Calculations with PBE in the unnamed code gave the change in volume per atom and distance to the site's neighbours of 7 silver-doped crystals, which are collected in the table below.

```
crystal    crystal structure                                                                defect  change in volume (%)  mean distance to neighbours (Å)
Si3GeO8                 Immm                                            Ag-doped, cell of 36 atoms                  4.07                            2.017
GaCd2CuS4              I-42m                                            Ag-doped, cell of 40 atoms                  1.42                            2.562
PtRu5                  P-6m2  Ag-doped, +1.5% biaxial strain in the (0001) plane, cell of 24 atoms                  0.60                            2.754
TiPt                    Pmma                                            Ag-doped, cell of 32 atoms                  0.51                            2.855
ScAuSn          half-Heusler                                            Ag-doped, cell of 48 atoms                  0.04                            2.823
ZnPb               CsCl type                                            Ag-doped, cell of 32 atoms                  0.03                            3.182
MnAu2                 I4/mmm                                            Ag-doped, cell of 27 atoms                 -0.02                            2.850
```

The largest distance to the site's neighbours in the table was that of Ag-doped ZnPb (3.182 Å), and the smallest was that of Ag-doped Si3GeO8 (2.017 Å). The change in volume per atom and the distance to the site's neighbours generally moved in opposite directions: a larger change in volume per atom mostly went with a smaller distance to the site's neighbours. This tendency did not hold for Ag-doped TiPt and Ag-doped ScAuSn. Although Ag-doped TiPt had the larger change in volume per atom (0.51 % against 0.04 %), its distance to the site's neighbours of 2.855 Å was larger than the 2.823 Å of Ag-doped ScAuSn.